Table of calculated density and volume per atom: crystals that contain lead

We calculate the density and volume per atom of 10 crystals that contain lead with LDA, using SIESTA, and collect the values in the table below. The mean atomic mass column derives from the formula of each crystal, not from the calculations. LDA usually gives volumes slightly smaller than measured, and so densities slightly too high.

```
crystal     structure  density (g/cm³)  volume per atom (Å³)  mean atomic mass (u)
Pb3SO6           Cmcm            7.260                17.146                 74.97
SnPb2Se3       I4/mmm            7.717                27.616                128.34
Pb4P2Te2S5       R-3m            6.946                24.022                100.48
SnPbAs2           R3m            6.056                32.615                118.94
GePb6C5          P31m            9.451                20.146                114.66
PbS              Cmcm            8.037                24.716                119.63
PbBi             R-3m           10.743                32.163                208.09
Pb3SbN          Pm-3m            9.945                25.291                151.47
Sn2Pb2Se3S         Pm            7.296                26.196                115.10
HgPb3S4          R-3m            8.255                23.898                118.80
```

SnPbAs2 has the largest volume per atom in the table, at 32.615 Å³, and Pb3SO6 the smallest, at 17.146 Å³. Crystals with a larger volume per atom mostly have a higher mean atomic mass as well. Counter to this tendency, the mean atomic mass of SnPbAs2 (118.94 u) is lower than that of Pb3SbN (151.47 u), even though the volume per atom of SnPbAs2 is larger (32.615 Å³ vs 25.291 Å³). The volume per atom hardly separates SnPbAs2 (32.615 Å³) from PbBi (32.163 Å³), while the mean atomic mass does: 118.94 u against 208.09 u. For the 3 crystals that contain tin, the mean volume per atom comes to 28.809 Å³. The remaining crystals average 23.912 Å³.